For 15 crystals of space group Cmcm, the table gives mean nearest-neighbour distance and density as calculated with PBE+D3(BJ) in GPAW 26.7.0. Mean atomic masses are taken from the formula and are not results of the calculations.

| crystal | mean atomic mass (u) | mean nearest-neighbour distance (Å) | density (g/cm³) |
|---|---|---|---|
| HfTe5 | 136.08 | 2.889 | 7.13 |
| CeTe3 | 130.73 | 3.145 | 7.33 |
| ZrTe5 | 121.54 | 2.888 | 6.34 |
| YTe3 | 117.93 | 3.091 | 6.80 |
| W3MoSe8 | 106.60 | 2.531 | 8.95 |
| Ta2NiSe5 | 101.93 | 2.466 | 7.97 |
| AgBiSCl2 | 83.96 | 2.644 | 5.89 |
| CuBiSCl2 | 75.10 | 2.554 | 5.85 |
| Ta2NiS5 | 72.61 | 2.340 | 6.37 |
| LiBiSCl2 | 63.78 | 2.534 | 4.96 |
| WMo3S8 | 60.68 | 2.400 | 5.82 |
| Nb2NiS5 | 50.60 | 2.333 | 4.49 |
| CoSnH3 | 36.13 | 1.484 | 6.00 |
| CuO2 | 31.85 | 1.970 | 5.60 |
| NaBF4 | 18.30 | 1.561 | 2.52 |

In most cases, the mean atomic mass is higher where the mean nearest-neighbour distance is larger. Compare AgBiSCl2 with W3MoSe8: AgBiSCl2 has the larger mean nearest-neighbour distance, 2.644 Å against 2.531 Å, and still its mean atomic mass (83.96 u) is lower than that of W3MoSe8 (106.60 u).